Computed outward shift of the neighbours and maximum shift of a host atom of point defects in crystals that contain arsenic

Recorded below are the outward shift of the neighbours and maximum shift of a host atom of 15 point defects in crystals that contain arsenic. Every value was calculated with PBEsol using VASP 6.6.1.

| crystal | crystal structure | defect | mean outward shift of neighbours (Å) | max. shift of a host atom (Å) |
|---|---|---|---|---|
| Ga5As4P | R3m | P-on-As antisite (site 2 of 4), cell of 30 atoms | -0.07 | 0.07 |
| AlGa2As3 | P-4m2 | As vacancy (site 3 of 3), cell of 23 atoms | -0.17 | 1.01 |
| AlGa3SbAs3 | Pm | Al vacancy, cell of 31 atoms | -0.31 | 0.73 |
| AlGa6As7 | R3m | Ga vacancy (site 2 of 6), cell of 41 atoms | -0.28 | 0.32 |
| CdAs2 | I4_122 | As-on-Cd antisite, cell of 24 atoms | -0.01 | 0.06 |
| AlGaSbAs | Pm | Al vacancy (site 2 of 4), cell of 31 atoms | -0.33 | 0.38 |
| Al6AsP5 | P3m1 | Al vacancy (site 1 of 6), cell of 47 atoms | -0.02 | 0.10 |
| B3AsN2 | P3m1 | As vacancy, cell of 53 atoms | -0.36 | 0.56 |
| Al5GaAs3P3 | P3m1 | Al vacancy (site 2 of 5), cell of 47 atoms | -0.11 | 0.37 |
| AlGaIn2As4 | R3m | Ga-on-As antisite (next to 1 Al and 3 In), cell of 32 atoms | 0.01 | 0.15 |
| GaIn4As2P3 | R3m | P-on-In antisite (site 1 of 4), cell of 30 atoms | -0.11 | 0.15 |
| Pd2As | P-62m | Pd vacancy (11-fold site), cell of 26 atoms | 0.01 | 0.14 |
| In5Sb2As3 | R3m | As-on-Sb antisite (site 1 of 2), cell of 30 atoms | -0.14 | 0.14 |
| GaIn2As2P | P3m1 | As-on-P antisite, cell of 24 atoms | 0.06 | 0.06 |
| Al2In4Sb3As3 | P3m1 | Sb-on-In antisite (site 1 of 4), cell of 36 atoms | 0.12 | 0.13 |

No crystal in the table exceeds the Sb-on-In antisite in Al2In4Sb3As3 in outward shift of the neighbours (0.12 Å), and none falls below the As vacancy in B3AsN2 (-0.36 Å). The maximum shift of a host atom and the outward shift of the neighbours broadly run against each other: crystals whose maximum shift of a host atom is larger mostly have a smaller outward shift of the neighbours. An exception is the Ga-on-As antisite in AlGaIn2As4: its maximum shift of a host atom is larger than that of the P-on-As antisite in Ga5As4P (0.15 Å against 0.07 Å), yet its outward shift of the neighbours is larger (0.01 Å against -0.07 Å). Dividing the table by whether the crystals contain indium gives a mean outward shift of the neighbours of -0.01 Å for the 5 that do and -0.17 Å for those that do not.